The Debye temperature and electronic permittivity of crystals that contain niobium

The table lists the Debye temperature and electronic permittivity of 6 crystals that contain niobium. All values were calculated with PBEsol in the unnamed plane-wave code.

| crystal | elastic Debye temperature (K) | electronic relative permittivity |
|---|---|---|
| Rb2KTa2NbO9 (P3m1) | 347 | 5.518 |
| TaNbBi2O8 (P2) | 361 | 6.658 |
| RbKNb2O6 (R3m) | 391 | 5.441 |
| RbK2Nb3O9 (P3m1) | 409 | 5.476 |
| Sc2NbSbO8 (Cm) | 480 | 4.354 |
| Li2TaNbO6 (R3) | 536 | 5.315 |

Most crystals with a higher Debye temperature have a lower electronic permittivity. The rule is not strict. The tendency fails for TaNbBi2O8 and Rb2KTa2NbO9. Of the two, TaNbBi2O8 has the higher Debye temperature, with 361 K against 347 K. But the electronic permittivity of TaNbBi2O8 is higher: 6.658 against 5.518. The Debye temperature of Li2TaNbO6 is 536 K, the highest in the table. The Debye temperature of Rb2KTa2NbO9 is 347 K, the lowest. Among the crystals, 3 contain potassium. Their mean Debye temperature is 382 K, against 459 K for the rest.